Calculated substitution energy and density of states near the Fermi level of point defects in crystals that contain nickel

The table below lists the substitution energy and density of states near the Fermi level of 11 point defects in crystals that contain nickel, as calculated with PBEsol in CP2K.

| crystal | crystal structure | defect | substitution energy (eV) | DOS within 0.4 eV of the Fermi level (states/eV per atom) |
|---|---|---|---|---|
| NbAlNi2 | Heusler | Zr-doped, cell of 32 atoms | −0.71 | 0.70 |
| NiTe | NiAs type | Co-doped, +0.5% biaxial strain in the (0001) plane, cell of 32 atoms | 0.37 | 0.65 |
| Co2NiS4 | spinel | Au-doped, cell of 28 atoms | 1.32 | 0.52 |
| InNi3Sn2 | P6/mmm | Pb-doped, cell of 36 atoms | 0.89 | 0.49 |
| AlNi2AuSb2 | R3m | Pb-doped, cell of 24 atoms | 0.85 | 0.44 |
| NiPtSi | P-62m | In-doped, cell of 27 atoms | 1.40 | 0.38 |
| NiRuSi4 | P4/mmm | Au-doped, cell of 24 atoms | 1.03 | 0.26 |
| CoNi2Si6 | P-3m1 | Zn-doped, cell of 36 atoms | 3.10 | 0.26 |
| NiPdSi | Amm2 | As-doped, cell of 27 atoms | 1.23 | 0.23 |
| CoNiSi4 | R-3m | In-doped, cell of 24 atoms | 1.58 | 0.22 |
| Co3NiSi8 | Pmmm | Cu-doped, cell of 24 atoms | 1.57 | 0.20 |

The density of states near the Fermi level ranges from 0.20 states/eV per atom for Cu-doped Co3NiSi8 to 0.70 states/eV per atom for Zr-doped NbAlNi2. In most cases, the crystals whose density of states near the Fermi level is higher are those whose substitution energy is lower. Consider, as a counterexample, Au-doped Co2NiS4 and Pb-doped AlNi2AuSb2. The density of states near the Fermi level is 0.52 states/eV per atom for Au-doped Co2NiS4 and 0.44 states/eV per atom for Pb-doped AlNi2AuSb2, whereas the substitution energy is 1.32 eV and 0.85 eV, so the substitution energy of Au-doped Co2NiS4 is higher despite its higher density of states near the Fermi level. Grouping the table, we obtain a mean density of states near the Fermi level of 0.26 states/eV per atom for the 6 crystals that contain silicon and of 0.56 states/eV per atom for all others. Here the defects are neutral, and the atoms added or removed are exchanged with the pure elements.